The volume per atom and formation energy shown here for 12 crystals that contain niobium were not measured but calculated, with PBE as implemented in CP2K.

```
crystal                    volume per atom (Å³)  formation energy (eV/atom)
Nb2Se8I (I422)                            28.64                     −0.5943
NbSbSe4 (Cmmm)                            27.97                     −0.2829
LiNbSe3 (R-3c)                            23.16                     −0.7024
Li2TaNbSe6 (R-3)                          22.15                     −0.7607
LiNbS3 (R-3c)                             19.93                     −0.9083
Ta2Nb2WGe5 (R-3m)                         18.03                      0.1873
Li2NbSbO6 (Amm2)                          14.89                     −1.7883
NbPbO3 (cubic perovskite)                 13.79                     −1.9758
ZrTi2NbO8 (P-1)                           11.70                     −2.9601
Nb4N5 (I4/m)                              11.43                     −1.0609
ZrNb2N3 (P2/m)                            11.35                     −1.2749
HfNbVN3 (Imm2)                            10.54                     −1.3471
```

The volume per atom ranged from 10.54 Å³ for HfNbVN3 to 28.64 Å³ for Nb2Se8I. A tendency was apparent for the formation energy to be higher in crystals whose volume per atom was larger.

This did not hold for LiNbSe3 and Ta2Nb2WGe5. The volume per atom of LiNbSe3, 23.16 Å³, exceeded that of Ta2Nb2WGe5, 18.03 Å³, but the formation energy of LiNbSe3 was lower, at −0.7024 eV/atom against 0.1873 eV/atom. The 4 crystals that contain selenium had a mean volume per atom of 25.48 Å³, against 13.96 Å³ for the others.